**Status of the band gap and ionisation energy calculations for sheets that contain oxygen**

In this round I calculated band gap and ionisation energy for 10 sheets that contain oxygen using Quantum ESPRESSO with LDA, and I list the values here. I did not relax the structures in this step. They come from an earlier relaxation with rev-vdW-DF2.

```
crystal          form  band gap (eV)  ionisation energy (eV)
PbHClO   single layer            3.3                    6.24
SnO      single layer            2.9                    5.65
GePbO2       2 layers            1.9                    4.78
GeSnO2   single layer            1.7                    5.86
MoO3         2 layers            1.6                    8.73
PbO          5 layers            1.5                    4.43
PdSeO3   single layer            1.0                    5.47
ZnPtO2       2 layers            0.7                    5.99
WBr2O2       2 layers            0.5                    6.96
CrBrO        2 layers            0.2                    5.29
```

PbHClO comes out with the largest band gap in the table, 3.3 eV, while the smallest band gap, 0.2 eV, belongs to CrBrO. In this table, the ionisation energy and the band gap show no clear connection.